**Computed distance to the site's neighbours and change in volume per atom for silicon-doped crystals that contain arsenic**

We computed the distance to the site's neighbours and change in volume per atom of 6 silicon-doped crystals that contain arsenic at the r2SCAN+D4 level in the unnamed code, and the table gathers the values.

| crystal | crystal structure | defect | mean distance to neighbours (Å) | change in volume (%) |
|---|---|---|---|---|
| Al4SbAs2P | P-42m | Si-doped, cell of 64 atoms | 2.4456 | 0.39 |
| In3AsP2 | P3m1 | Si-doped, cell of 24 atoms | 2.5641 | 0.61 |
| AlIn4As2P3 | R3m | Si-doped, cell of 30 atoms | 2.5413 | 0.42 |
| Zn2AsHO5 | P-1 | Si-doped, cell of 36 atoms | 1.6301 | -1.72 |
| InAs | Imm2 | Si-doped, +2.25% biaxial strain in the (110) plane, cell of 32 atoms | 2.4521 | -0.57 |
| AlGaBAs3 | P3m1 | Si-doped, cell of 54 atoms | 2.3460 | -0.22 |

At the top end of the distance to the site's neighbours values sits Si-doped In3AsP2 with 2.5641 Å. At the bottom end is Si-doped Zn2AsHO5 with 1.6301 Å. As a rule, though not a strict one, the change in volume per atom increases along with the distance to the site's neighbours. One exception is given by Si-doped InAs and Si-doped Al4SbAs2P: the distance to the site's neighbours is larger for Si-doped InAs (2.4521 Å) than for Si-doped Al4SbAs2P (2.4456 Å), while the change in volume per atom is smaller for Si-doped InAs (-0.57 %) than for Si-doped Al4SbAs2P (0.39 %). Of the crystals listed, 3 contain indium. Their distance to the site's neighbours averages 2.5192 Å, against 2.1406 Å for the remaining ones. Si-doped Al4SbAs2P (2.4456 Å) and Si-doped InAs (2.4521 Å) match closely in distance to the site's neighbours. Their change in volume per atom, however, is 0.39 % and -0.57 %, respectively.